The data set covers 17 crystals that contain ruthenium. For each of them the table gives the density of states near the Fermi level and volume per atom, calculated with LDA in Quantum ESPRESSO 7.5.

<table>
<tr><th>crystal</th><th>DOS within 0.2 eV of the Fermi level (states/eV per atom)</th><th>volume per atom (Å³)</th></tr>
<tr><td>La2AlRuO6 (Fm-3m)</td><td>0.41</td><td>11.1</td></tr>
<tr><td>TiRu2MoN2 (P4mm)</td><td>0.77</td><td>11.4</td></tr>
<tr><td>Ti5AlRuC3 (R3m)</td><td>0.43</td><td>12.1</td></tr>
<tr><td>CoRhRu2 (P2/m)</td><td>1.12</td><td>12.4</td></tr>
<tr><td>CuRu3 (P-6m2)</td><td>0.69</td><td>12.8</td></tr>
<tr><td>VRu (CsCl type)</td><td>1.48</td><td>12.8</td></tr>
<tr><td>IrRu2 (C2/c)</td><td>0.76</td><td>13.3</td></tr>
<tr><td>Ru5Mo (Cm)</td><td>0.82</td><td>13.4</td></tr>
<tr><td>Ru3Mo (P6_3/mmc)</td><td>0.95</td><td>13.5</td></tr>
<tr><td>PtRu2 (P-62m)</td><td>1.15</td><td>13.6</td></tr>
<tr><td>ZrNiRuSi2 (I-4m2)</td><td>0.46</td><td>14.0</td></tr>
<tr><td>NbAlRu2 (Heusler)</td><td>0.09</td><td>14.1</td></tr>
<tr><td>TiAgIrRu (P3m1)</td><td>1.29</td><td>14.5</td></tr>
<tr><td>NbRu (CsCl type)</td><td>1.49</td><td>15.2</td></tr>
<tr><td>TaRu (P4/mmm)</td><td>0.97</td><td>15.2</td></tr>
<tr><td>Ta3AlRu2 (P4/mmm)</td><td>0.70</td><td>15.6</td></tr>
<tr><td>Al2Ru (antifluorite)</td><td>0.40</td><td>16.0</td></tr>
</table>

I find the highest density of states near the Fermi level for NbRu (1.49 states/eV per atom) and the lowest density of states near the Fermi level for NbAlRu2 (0.09 states/eV per atom). Knowing the volume per atom of a crystal in this table tells little about its density of states near the Fermi level. Of the crystals in the table, 5 contain aluminium. Their mean density of states near the Fermi level is 0.41 states/eV per atom, while the others average 1.00 states/eV per atom.